Calculated change in volume per atom and distance to the site's neighbours for point defects in crystals that contain cadmium

For 6 point defects in crystals that contain cadmium, the change in volume per atom and distance to the site's neighbours were calculated with RPBE, using SIESTA 5.4.2. The results are collected in the table that follows.

```
crystal	crystal structure	defect	change in volume (%)	mean distance to neighbours (Å)
CdS	Imm2	Mn-doped, −1% biaxial strain in the (110) plane, cell of 32 atoms	-0.77	2.428
CdHgTeS	Pmm2	12.5% Au, +2% biaxial strain in the (001) plane	-0.80	2.694
ZnCd5Se5S	Cm	10% Au	-0.74	2.684
BaCaCd4Sb4	P2/m	12.5% Ga	0.09	3.142
Cd2HgSeS2	P3m1	Al-doped, cell of 24 atoms	-1.04	2.444
SrCd	CsCl type	25% In	3.17	3.543
```

The largest change in volume per atom in the table belongs to SrCd with 25% In (3.17 %), the smallest to Al-doped Cd2HgSeS2 (-1.04 %). As a rule, though not without exceptions, the distance to the site's neighbours rises with the change in volume per atom. The trend fails for Mn-doped CdS against CdHgTeS with 12.5% Au: Mn-doped CdS leads in change in volume per atom (-0.77 % against -0.80 %), but its distance to the site's neighbours is smaller (2.428 Å against 2.694 Å).